The 8 single layers that contain selenium in the table come with their minimum direct gap, electron affinity, mean nearest-neighbour distance and ionisation energy. These are LDA results from VASP.

```
crystal   minimum direct gap (eV)  electron affinity (eV)  mean nearest-neighbour distance (Å)  ionisation energy (eV)
PtSe2                        1.57                    4.56                               2.4881                     5.9
MoSe2                        1.63                    3.96                               2.5051                     5.6
NbReSe4                      1.37                    4.26                               2.5063                     5.6
ZrHfSeS3                     0.64                    5.54                               2.5335                     6.1
NbSeI2                       0.57                    4.83                               2.5522                     5.4
Zr2Se3S                      0.88                    5.82                               2.5803                     6.6
CdSe                         1.53                    4.92                               2.7147                     5.2
Bi3SbSe6                     1.04                    5.28                               2.8306                     5.9
```

Bi3SbSe6 has the largest mean nearest-neighbour distance here (2.8306 Å). PtSe2 has the smallest (2.4881 Å). Crystals with a larger electron affinity mostly have a larger mean nearest-neighbour distance as well. ZrHfSeS3 breaks the pattern when set beside CdSe. Its electron affinity is larger (5.54 eV against 4.92 eV). Its mean nearest-neighbour distance, however, is smaller (2.5335 Å against 2.7147 Å). Zr2Se3S and Bi3SbSe6 are another exception. Zr2Se3S has the larger electron affinity, with 5.82 eV against 5.28 eV. Yet its mean nearest-neighbour distance is smaller, with 2.5803 Å against 2.8306 Å.